For 12 crystals of space group P6/mmm that contain boron, the volume per atom and density are given in the following table. The values were obtained from calculations with PBE in VASP 6.6.1. No calculation is needed for the mean atomic mass, since it follows from the formula of each crystal.

| crystal | mean atomic mass (u) | volume per atom (Å³) | density (g/cm³) |
|---|---|---|---|
| BP2 | 24.25 | 11.86 | 3.4 |
| MgB2 | 15.31 | 9.61 | 2.6 |
| Hf2TiB2 | 85.29 | 16.27 | 8.7 |
| HfB5 | 38.76 | 7.95 | 8.1 |
| Ga5B | 59.90 | 19.39 | 5.1 |
| B3As | 26.84 | 10.22 | 4.4 |
| Hf2B3 | 77.88 | 16.56 | 7.8 |
| InB5 | 28.14 | 10.96 | 4.3 |
| TaZn2B3 | 57.36 | 10.88 | 8.8 |
| WB3C2 | 40.05 | 7.31 | 9.1 |
| TaAl5B | 46.67 | 16.97 | 4.6 |
| RhB3 | 33.84 | 8.77 | 6.4 |

Of all crystals in the table, WB3C2 has the highest density, 9.1 g/cm³, while MgB2 has the lowest density, 2.6 g/cm³. It can be seen that mean atomic mass and density mostly rise together: the crystals with a higher mean atomic mass usually have a higher density. Not all crystals follow the trend, as Hf2B3 and WB3C2 show. The mean atomic mass is higher for Hf2B3 (77.88 u versus 40.05 u), but the density of Hf2B3, 7.8 g/cm³, is lower than that of WB3C2, 9.1 g/cm³. Although the atoms of Hf2B3 are heavier, it is the less dense of the two. This is explained by the room they take up: the volume per atom is 16.56 Å³ for Hf2B3, compared with 7.31 Å³ for WB3C2. A second case of this kind is given by Ga5B and HfB5. The mean atomic mass is 59.90 u for Ga5B and 38.76 u for HfB5, so it is higher for Ga5B. The density, however, is 5.1 g/cm³ for Ga5B and 8.1 g/cm³ for HfB5, which means that it is lower for Ga5B. In Ga5B the atoms are heavier than in HfB5, yet the density is lower. This is because the volume per atom of Ga5B, 19.39 Å³, is greater than that of HfB5, 7.95 Å³. The table can be split into the 3 crystals that contain hafnium and the rest. The mean density is 8.2 g/cm³ for the first group and 5.4 g/cm³ for the second.